I used VASP 6.6.1 with r2SCAN to calculate the maximum atomic spin moments of 10 crystals of space group Pc that contain oxygen, and the table lists the results. Before these calculations, I relaxed the crystal structures with PBE+U. The mean atomic mass follows directly from the formula and does not depend on the calculations.

| crystal | mean atomic mass (u) | max. spin moment of an atom (μB) |
|---|---|---|
| CaFeReO6 | 42.0 | 4.09 |
| ScMnAl2O6 | 25.0 | 3.76 |
| FeAg2GeO4 | 51.0 | 3.72 |
| CaLaCr2O6 | 37.9 | 2.69 |
| CoAu2SiO4 | 68.1 | 2.67 |
| Cs2K4Mn2O7 | 42.9 | 2.61 |
| Cs6TiVO7 | 67.2 | 0.90 |
| Na6TiVO7 | 23.2 | 0.89 |
| K6TiVO7 | 29.7 | 0.89 |
| Rb6TiVO7 | 48.2 | 0.89 |

The maximum atomic spin moment does not follow the mean atomic mass in any evident way here. With a mean atomic mass of 68.1 u, CoAu2SiO4 is close to Cs6TiVO7 at 67.2 u. Their maximum atomic spin moments, 2.67 μB and 0.90 μB, are clearly different. Averaged over the 4 crystals that contain vanadium, the maximum atomic spin moment is 0.89 μB. For the rest of the table, the mean is 3.26 μB.